VASP calculations at the PBE level were carried out for 10 crystals of space group C2/m that contain sulfur, and the resulting volume per atom and band gap are tabulated below.

\begin{tabular}{lrr}
\hline
crystal & volume per atom (Å³) & band gap (eV) \\
\hline
Ga2S & 20.2 & 0.00 \\
CdS2 & 23.6 & 0.00 \\
Ta3S4 & 17.5 & 0.00 \\
Zr3S2 & 19.4 & 0.00 \\
ZrSb4S3 & 26.3 & 0.00 \\
TiAsS3 & 24.5 & 0.63 \\
SrIn2Te2S2 & 32.7 & 1.32 \\
Y2GeS4 & 24.7 & 1.41 \\
Y4S3N2 & 21.3 & 1.44 \\
MoS2 & 19.5 & 1.54 \\
\hline
\end{tabular}

Within this set of crystals, the volume per atom shows no evident dependence on the band gap.